Below are 6 crystals of space group Cm with their Poisson's ratio, formation energy and Young's modulus. We computed them with PET-OMat-S, using UPET. Some of these crystals exist only on paper. The calculations do not show whether they can all be made.

```
crystal        Poisson's ratio  formation energy (eV/atom)  Young's modulus (GPa)
Cs4Sb3AsP2               0.282                      -0.383                     12
Hf2TaNb2CN4              0.302                      -1.226                    313
Zn4Be2Te2Se3S            0.278                      -0.578                     73
Al6AsP5                  0.260                      -0.602                    115
TaNb3VN5                 0.229                      -1.151                    528
Ge2SnPb                  0.271                       0.153                     55
```

Crystals with a higher Young's modulus mostly have a lower formation energy. TaNb3VN5 and Hf2TaNb2CN4 break the trend. With 528 GPa, the Young's modulus of TaNb3VN5 is higher than the 313 GPa of Hf2TaNb2CN4. The formation energy of TaNb3VN5 is higher, though: -1.151 eV/atom against -1.226 eV/atom. The highest formation energy is found for Ge2SnPb (0.153 eV/atom), the lowest formation energy for Hf2TaNb2CN4 (-1.226 eV/atom).